**Computed distance to the site's neighbours and change in volume per atom for point defects in crystals that contain tungsten**

With EAM in LAMMPS 22 Jul 2025, the distance to the site's neighbours and change in volume per atom were calculated for 10 point defects in crystals that contain tungsten. The table collects the results.

| crystal | crystal structure | defect | mean distance to neighbours (Å) | change in volume (%) |
|---|---|---|---|---|
| W3Mo | Cmmm | 4.17% Zr | 2.77 | 0.759 |
| WMo | CsCl type | 6.25% Pb | 2.87 | 2.517 |
| W7Mo | Pm-3 | 25% Pb | 2.95 | 2.060 |
| TiW7 | Cmmm | 3.57% Ta | 2.75 | 0.358 |
| WMo4 | C2/m | 3.57% Ta | 2.74 | 0.317 |
| W | bcc | 12.5% Co | 2.72 | −1.846 |
| Ta2WMo2 | I4mm | 10% Pb | 2.90 | 2.985 |
| TaCo6W | P-6m2 | 16.7% Ni, +0.75% biaxial strain in the (0001) plane | 2.55 | −0.173 |
| TaWMo2 | P2/m | 25% Ti | 2.77 | 0.444 |
| WMo3 | Immm | 6.67% Ta | 2.74 | 0.592 |

Across the table, a larger change in volume per atom is mostly found in crystals whose distance to the site's neighbours is larger. For TiW7 with 3.57% Ta and WMo3 with 6.67% Ta the tendency is reversed: distance to the site's neighbours 2.75 Å against 2.74 Å, change in volume per atom 0.358 % against 0.592 %, so TiW7 with 3.57% Ta has the larger distance to the site's neighbours but the smaller change in volume per atom. A mean change in volume per atom of 1.382 % is found for the 7 crystals that contain molybdenum, and one of −0.554 % for all others. Of all entries, Ta2WMo2 with 10% Pb has the largest change in volume per atom (2.985 %) and W with 12.5% Co the smallest (−1.846 %).